Mean nearest-neighbour distance and work function for a set of films with (11-20) faces

Each row gives mean nearest-neighbour distance and work function for one of 7 films with (11-20) faces. The values come from PBE calculations in Quantum ESPRESSO.

```json
[
  {"crystal": "Ca2Pd3Te5(11-20)", "crystal structure": "–", "film": "10 Å, Ca at the surface", "mean nearest-neighbour distance (Å)": 2.8222, "work function (eV)": 3.907},
  {"crystal": "LaCuAg(11-20)", "crystal structure": "P-6m2", "film": "11.5 Å", "mean nearest-neighbour distance (Å)": 2.8077, "work function (eV)": 3.451},
  {"crystal": "InCuAgPd(11-20)", "crystal structure": "P3m1", "film": "4.6 Å", "mean nearest-neighbour distance (Å)": 2.6148, "work function (eV)": 4.314},
  {"crystal": "CrSi(11-20)", "crystal structure": "P6_3/mmc", "film": "4.2 Å", "mean nearest-neighbour distance (Å)": 2.3364, "work function (eV)": 4.854},
  {"crystal": "Zr2Hf2N3(11-20)", "crystal structure": "R3m", "film": "4.8 Å", "mean nearest-neighbour distance (Å)": 2.1068, "work function (eV)": 3.339},
  {"crystal": "TiMo2N3(11-20)", "crystal structure": "–", "film": "9 Å, Ti at the surface", "mean nearest-neighbour distance (Å)": 2.1011, "work function (eV)": 3.740},
  {"crystal": "TaC(11-20)", "crystal structure": "P6_3/mmc", "film": "3.7 Å", "mean nearest-neighbour distance (Å)": 2.0428, "work function (eV)": 3.832}
]
```

The work function does not follow the mean nearest-neighbour distance in any clear way in these data. CrSi(11-20) has the largest work function in the table, at 4.854 eV. Zr2Hf2N3(11-20) has the smallest, at 3.339 eV.